## Formation energy and volume per atom for a set of crystals that contain beryllium

Please find below the formation energy and volume per atom of 8 crystals that contain beryllium, which I calculated with PW91 in SIESTA.

\begin{tabular}{lrrr}
\hline
crystal & structure & formation energy (eV/atom) & volume per atom (Å³) \\
\hline
La2BeAs2Te & P-6m2 & -0.88 & 33.947 \\
Y2BeAs2Te & P-6m2 & -0.86 & 29.613 \\
ZnBe2Cd4HgSe8 & Cm & -0.56 & 25.688 \\
Be2HgSeS2 & Imm2 & -0.67 & 18.733 \\
Be4CdS5 & R3m & -0.94 & 16.440 \\
BeSiN2 & P-6m2 & -0.29 & 9.754 \\
Be12Pt & I4/mmm & -0.11 & 8.373 \\
Be12Ni & I4/mmm & 0.00 & 8.008 \\
\hline
\end{tabular}

The volume per atom and the formation energy tend to move in opposite directions: crystals with a larger volume per atom mostly show a lower formation energy. This does not hold for Y2BeAs2Te and Be4CdS5. The volume per atom of Y2BeAs2Te is larger, at 29.613 Å³ against 16.440 Å³, but its formation energy is higher, at −0.86 eV/atom against −0.94 eV/atom. The formation energy ranges from −0.94 eV/atom for Be4CdS5 to 0.00 eV/atom for Be12Ni.

It should be kept in mind that PW91 usually yields slightly larger volumes than measured, and hence slightly low densities.